# Computed lattice parameter c, density and Debye temperature for a set of crystals of space group C2/m that contain oxygen

The table below lists the lattice parameter c, density and Debye temperature of 11 crystals of space group C2/m that contain oxygen. All values were calculated with PET-OMAD-S in UPET 0.3.1.

```
crystal	c (Å)	density (g/cm³)	elastic Debye temperature (K)
Y2Si2O7	4.73	4.032	544
Ru3WO8	4.74	8.045	540
Ga2O3	5.82	5.888	534
Na2LiRh3O6	5.28	6.125	479
Lu2Si2O7	4.82	6.148	445
Y2Ge2O7	4.96	4.694	433
MgV2O6	6.99	3.126	422
Ca2Nb2O7	5.47	3.601	386
InCu3Rh2O6	5.97	6.891	344
V2ZnCdO7	6.70	4.582	323
Ba2Nb2O7	5.44	4.298	239
```

Looking at the Debye temperature column, Y2Si2O7 comes out on top with 544 K and Ba2Nb2O7 at the bottom with 239 K. Across most of the table, the crystals with a larger lattice parameter c are the ones with a lower Debye temperature.

One exception is MgV2O6 compared with Ba2Nb2O7: its lattice parameter c is larger, 6.99 Å against 5.44 Å, but its Debye temperature of 422 K is higher than the 239 K of Ba2Nb2O7. A similar lattice parameter c does not mean a similar Debye temperature here. The lattice parameter c is 5.47 Å for Ca2Nb2O7 and 5.44 Å for Ba2Nb2O7, while the Debye temperature is 386 K and 239 K.